Poisson's ratio, transverse speed of sound, elastic constant C12 and band gap for crystals that contain sodium

Included here are 12 crystals that contain sodium, each with its Poisson's ratio, transverse speed of sound, elastic constant C12 and band gap. The calculations were carried out in GPAW at the PBEsol level.

| crystal | Poisson's ratio | transverse speed of sound (km/s) | C12 (GPa) | band gap (eV) |
|---|---|---|---|---|
| NaAuTe (P6_3/mmc) | 0.3341 | 1.3 | 71 | 0.00 |
| NaHgSb (P6_3/mmc) | 0.2931 | 1.4 | 48 | 0.00 |
| NaSn3 (Cu3Au type) | 0.3676 | 1.4 | 37 | 0.00 |
| NaSnSb (P6_3mc) | 0.2747 | 1.6 | 17 | 0.00 |
| Na3Bi (P6_3/mmc) | 0.2480 | 1.7 | 14 | 0.00 |
| NaCdF3 (cubic perovskite) | 0.3709 | 2.2 | 34 | 2.41 |
| NaTiAs (P4/nmm) | 0.3099 | 2.2 | 36 | 0.00 |
| Rb2NaInF6 (Fm-3m) | 0.2691 | 2.3 | 22 | 5.48 |
| KNaCl2 (P4/mmm) | 0.2708 | 2.4 | 21 | 4.72 |
| NaZnP (half-Heusler) | 0.3361 | 2.4 | 28 | 0.63 |
| NaLiCl2 (P4/mmm) | 0.2489 | 2.9 | 23 | 5.47 |
| NaBH4 (P4_2/nmc) | 0.2704 | 3.3 | 10 | 5.97 |

Crystals with a higher Poisson's ratio generally also have a higher elastic constant C12, although the pattern is not without exceptions. The trend does not hold for NaSnSb and NaLiCl2. Although NaSnSb has the higher Poisson's ratio of the two (0.2747 versus 0.2489), its elastic constant C12 of 17 GPa is lower than that of NaLiCl2 (23 GPa). The same holds for NaCdF3 compared with NaAuTe: although the Poisson's ratio of NaCdF3 (0.3709) is higher than that of NaAuTe (0.3341), the elastic constant C12 of NaCdF3 is lower, at 34 GPa against 71 GPa. For NaAuTe and NaZnP, the Poisson's ratio is much the same, 0.3341 as against 0.3361. The elastic constant C12 is not: 71 GPa for NaAuTe and 28 GPa for NaZnP.